## Crystals of two elements: Debye temperature, longitudinal speed of sound and Young's modulus

The following table contains Debye temperature, longitudinal speed of sound and Young's modulus for 11 crystals of two elements. The values were calculated with tblite 0.8.0 at the GFN1-xTB level.

| crystal | structure | elastic Debye temperature (K) | longitudinal speed of sound (km/s) | Young's modulus (GPa) |
|---|---|---|---|---|
| CuI | wurtzite | 197.06 | 3.806 | 48 |
| ZrSe2 | I4_1/amd | 247.05 | 3.905 | 66 |
| ZrSe2 | Pca2_1 | 262.32 | 4.143 | 78 |
| ZrSe2 | Pa-3 | 288.94 | 4.574 | 94 |
| Si5Sn3 | C2/c | 310.22 | 5.377 | 80 |
| InP | NiAs type | 321.09 | 4.988 | 108 |
| Si3Ge7 | Cm | 344.76 | 5.444 | 95 |
| Ge3C | Cm | 350.32 | 5.139 | 105 |
| SiGe | wurtzite | 378.61 | 5.924 | 97 |
| TiRh7 | Fm-3m | 415.86 | 5.335 | 262 |
| RuO2 | Pa-3 | 505.33 | 6.182 | 208 |

Where the Debye temperature is higher, the Young's modulus is, as a rule, higher too. Against this trend, the Young's modulus of SiGe (97 GPa) is lower than that of InP (108 GPa), even though the Debye temperature of SiGe (378.61 K) is higher than that of InP (321.09 K). Of all entries, the Young's modulus is highest for TiRh7 (262 GPa) and lowest for CuI (48 GPa).